**Calculated mean nearest-neighbour distance and surface energy of films with (110) faces**

Listed below are 10 films with (110) faces and their mean nearest-neighbour distance and surface energy, each computed in MACE 0.3.16 with MACE-MPA-0.

| crystal | crystal structure | film | mean nearest-neighbour distance (Å) | surface energy (J/m²) |
|---|---|---|---|---|
| Ga2RhRu(110) | Heusler | 6.3 Å | 2.59 | 1.62 |
| CoCu2(110) | fluorite | 3.9 Å | 2.41 | 0.98 |
| YRh(110) | CsCl type | 7.2 Å | 2.92 | 1.12 |
| Ta4WMo5(110) | P4/mmm | 6.8 Å | 2.74 | 2.84 |
| Co2Pd(110) | I4/mmm | 9.4 Å | 2.43 | 1.85 |
| TiFe(110) | CsCl type | 16.5 Å | 2.52 | 2.39 |
| HfOs(110) | CsCl type | 4.6 Å | 2.68 | 2.35 |
| TiFeSb(110) | half-Heusler | 4.2 Å | 2.26 | 1.44 |
| HfV2Si(110) | Heusler | 4.3 Å | 2.55 | 1.62 |
| CoNi3B2(110) | Fmm2 | 3.6 Å | 1.96 | 2.33 |

For the crystals listed here, the surface energy and the mean nearest-neighbour distance appear to be unrelated. Of the crystals listed, YRh(110) has the largest mean nearest-neighbour distance, 2.92 Å, and CoNi3B2(110) has the smallest mean nearest-neighbour distance, 1.96 Å. For HfOs(110) and CoNi3B2(110), the surface energies agree closely (2.35 J/m² and 2.33 J/m²), while the mean nearest-neighbour distance is 2.68 Å for the first and 1.96 Å for the second.